## Maximum atomic spin moment and defect formation energy of magnesium vacancies in crystals that contain oxygen: calculated values

For 8 magnesium vacancies in crystals that contain oxygen, the maximum atomic spin moment and defect formation energy were calculated with PBE, using VASP, and are listed below.

| crystal | crystal structure | defect | max. spin moment of an atom (μB) | defect formation energy (eV) |
|---|---|---|---|---|
| MgTi2MnO6 | R3 | Mg vacancy, cell of 39 atoms | 4.254 | 4.465 |
| Mg2CoO4 | spinel | Mg vacancy, cell of 27 atoms | 2.887 | 6.849 |
| MgCr2O4 | I4_1/amd | Mg vacancy, cell of 27 atoms | 2.639 | 5.142 |
| Mg2Sn3O8 | P6_3mc | Mg vacancy (4-fold site), cell of 25 atoms | 0.496 | 8.331 |
| MgZnO2 | Cm | Mg vacancy, −2% biaxial strain in the (10-10) plane, cell of 31 atoms | 0.246 | 8.204 |
| Mg5CdO6 | C2/m | Mg vacancy (site 2 of 3), cell of 35 atoms | 0.170 | 7.531 |
| MgO | I4/mmm | Mg vacancy, −1.2% biaxial strain in the (001) plane, cell of 31 atoms | 0.157 | 8.209 |
| MgCdSn2O6 | R3 | Mg vacancy, cell of 39 atoms | 0.136 | 8.936 |

Across the table, the defect formation energy mostly decreases as the maximum atomic spin moment increases. The tendency does not hold for the Mg vacancy in Mg2Sn3O8 compared with the Mg vacancy in Mg5CdO6. Although the maximum atomic spin moment of the Mg vacancy in Mg2Sn3O8 is larger, at 0.496 μB against 0.170 μB, its defect formation energy of 8.331 eV is higher than the 7.531 eV of the Mg vacancy in Mg5CdO6. The maximum atomic spin moment is largest for the Mg vacancy in MgTi2MnO6, at 4.254 μB, and smallest for the Mg vacancy in MgCdSn2O6, at 0.136 μB.